### Computed maximum atomic spin moment and maximum gap near the Fermi level across point defects in crystals that contain sodium

This table holds calculated maximum atomic spin moment and maximum gap near the Fermi level for 11 point defects in crystals that contain sodium. The method was LDA, and the program was CP2K 2026.2. Before these calculations, the geometries were relaxed with r2SCAN.

```
crystal    crystal structure                                             defect  max. spin moment of an atom (μB)  max. gap near the Fermi level (eV)
Na3BiO4                 P2/c                         Ge-doped, cell of 32 atoms                             0.494                                1.91
Na4FeO4                  P-1                                           6.25% Mg                             3.894                                0.29
NaTi2BiO6                 R3  Na-on-Ti antisite (6-fold site), cell of 30 atoms                             0.342                                1.12
K2NaAlF6               Fm-3m                        K vacancy, cell of 39 atoms                             0.044                                7.09
NaBiF4                  R-3m                         Cd-doped, cell of 24 atoms                             0.075                                4.44
NaCrO2                  R-3m                       Cr vacancy, cell of 27 atoms                             2.619                                0.90
NaSbO2                  C2/c                       Sb vacancy, cell of 31 atoms                             0.145                                2.05
NaNO2                   Imm2                        O vacancy, cell of 31 atoms                             1.353                                1.65
NaIO2F2                 Cmcm                         Hg-doped, cell of 24 atoms                             0.673                                2.10
Na3BN2                P2_1/c                   B interstitial, cell of 25 atoms                             0.410                                1.18
NaCl               rock salt                  Cl interstitial, cell of 33 atoms                             0.449                                2.95
```

In most cases, where the maximum atomic spin moment is larger, the maximum gap near the Fermi level is smaller. The trend fails for Hg-doped NaIO2F2 against the Na-on-Ti antisite in NaTi2BiO6. Maximum atomic spin moment: 0.673 μB and 0.342 μB. Maximum gap near the Fermi level: 2.10 eV and 1.12 eV. The maximum gap near the Fermi level of Hg-doped NaIO2F2 is larger despite the larger maximum atomic spin moment. One more exception concerns Ge-doped Na3BiO4 and the B interstitial in Na3BN2. The maximum atomic spin moment is 0.494 μB for Ge-doped Na3BiO4 and 0.410 μB for the B interstitial in Na3BN2, so it is larger for Ge-doped Na3BiO4. The maximum gap near the Fermi level is 1.91 eV for Ge-doped Na3BiO4 and 1.18 eV for the B interstitial in Na3BN2. So Ge-doped Na3BiO4 has the larger maximum gap near the Fermi level here as well. Top of the range in maximum gap near the Fermi level: the K vacancy in K2NaAlF6, 7.09 eV. Bottom: Na4FeO4 with 6.25% Mg, 0.29 eV. Mean maximum gap near the Fermi level: 4.54 eV for the 3 crystals that contain fluorine, 1.51 eV for the others.